The values of mean nearest-neighbour distance, minimum direct gap and effective hole mass in this table are calculated, not measured. They come from PBE runs in the unnamed plane-wave code for 10 crystals that contain arsenic.

| crystal | structure | mean nearest-neighbour distance (Å) | minimum direct gap (eV) | hole mass (mₑ) |
|---|---|---|---|---|
| Li2TaAsO6 | R-3 | 1.894 | 3.12 | 2.553 |
| Na2TaAsO6 | R-3 | 1.974 | 2.50 | 2.239 |
| Al4SbAs2P | Pmm2 | 2.463 | 0.84 | 0.356 |
| CsAu3AsCl | P3m1 | 2.664 | 0.81 | 0.330 |
| Al6AsP5 | Cm | 2.343 | 0.72 | 0.306 |
| BAs | zinc blende | 2.082 | 3.26 | 0.232 |
| Al2GaAs2P | Imm2 | 2.418 | 1.54 | 0.220 |
| Al3SbAs2 | Pm | 2.511 | 0.90 | 0.216 |
| AlGa3As2P2 | Cm | 2.411 | 1.03 | 0.190 |
| Mg4Cu4AsP3 | P-43m | 2.536 | 0.50 | 0.167 |

The mean nearest-neighbour distance ranges from 1.894 Å for Li2TaAsO6 to 2.664 Å for CsAu3AsCl. Where the mean nearest-neighbour distance is larger, the minimum direct gap is mostly smaller. Compare Al3SbAs2 with Al6AsP5. The mean nearest-neighbour distance of Al3SbAs2 is larger, at 2.511 Å versus 2.343 Å. Its minimum direct gap, at 0.90 eV versus 0.72 eV, is larger all the same.